Using UPET 0.3.1 at the PET-MAD-S 1.6 level, I obtained the maximum zone-centre phonon frequency without LO shift and mean nearest-neighbour distance for 9 crystals of space group Pm, as tabulated below. Note on the mass column: these values follow from the formulas and were not computed.

```
crystal       max. phonon at Γ, no LO shift (cm⁻¹)  mean nearest-neighbour distance (Å)  mean atomic mass (u)
Ag2SeC2SN2                                  2125.4                               1.5743                  47.4
HfSi5N8                                     1116.2                               1.7477                  30.8
TiSi2Ge3N8                                   981.4                               1.7800                  31.0
Mo2Sn2N5F5                                  1083.5                               1.9238                  42.5
AlGa3In4SbN7                                 705.2                               2.0365                  57.2
Zr3TiN2                                      532.5                               2.1959                  58.3
Ga2In2Sb3As                                  221.6                               2.6059                 101.2
Hg6TeSe3S2                                   241.5                               2.6355                 136.0
Cu2AgAu3Sn2                                  199.4                               2.6834                 132.9
```

I observe a tendency for the mean nearest-neighbour distance to decrease as the maximum zone-centre phonon frequency without LO shift increases, with some exceptions. Compare Mo2Sn2N5F5 and TiSi2Ge3N8. The maximum zone-centre phonon frequency without LO shift of Mo2Sn2N5F5 is higher (1083.5 cm⁻¹ against 981.4 cm⁻¹), but its mean nearest-neighbour distance is larger (1.9238 Å against 1.7800 Å), contrary to the tendency. At the upper end of the maximum zone-centre phonon frequency without LO shift values lies Ag2SeC2SN2 with 2125.4 cm⁻¹. At the lower end lies Cu2AgAu3Sn2 with 199.4 cm⁻¹.